**Volume per atom and density of crystals of space group P3m1**

This table holds the volume per atom and density that I calculated for 8 crystals of space group P3m1. The calculations were done with r2SCAN in VASP. The mean atomic mass is not a result of the calculations. It follows directly from the formula.

| crystal | volume per atom (Å³) | mean atomic mass (u) | density (g/cm³) |
|---|---|---|---|
| Ti5NbAl2C4 | 12.796 | 36 | 4.696 |
| Nb3Al3C4 | 12.562 | 41 | 5.390 |
| MgZnSe2 | 24.498 | 62 | 4.196 |
| Al3Ni2Cu3Pd4 | 13.036 | 68 | 8.647 |
| Ti2Ta3Nb3C4 | 13.742 | 80 | 9.720 |
| Cd2TeS | 30.193 | 96 | 5.287 |
| Ru3Mo | 14.091 | 100 | 11.760 |
| InTl7Te4 | 35.682 | 171 | 7.973 |

Of all the crystals, InTl7Te4 has the largest volume per atom, at 35.682 Å³, and Nb3Al3C4 has the smallest, at 12.562 Å³. On the whole, a larger volume per atom goes with a higher mean atomic mass in this table. MgZnSe2 and Ti2Ta3Nb3C4 are an exception. MgZnSe2 has the larger volume per atom (24.498 Å³ against 13.742 Å³). Yet its mean atomic mass is lower, at 62 u against 80 u. The 3 crystals that contain aluminium have a mean volume per atom of 12.798 Å³. The others have a mean of 23.641 Å³.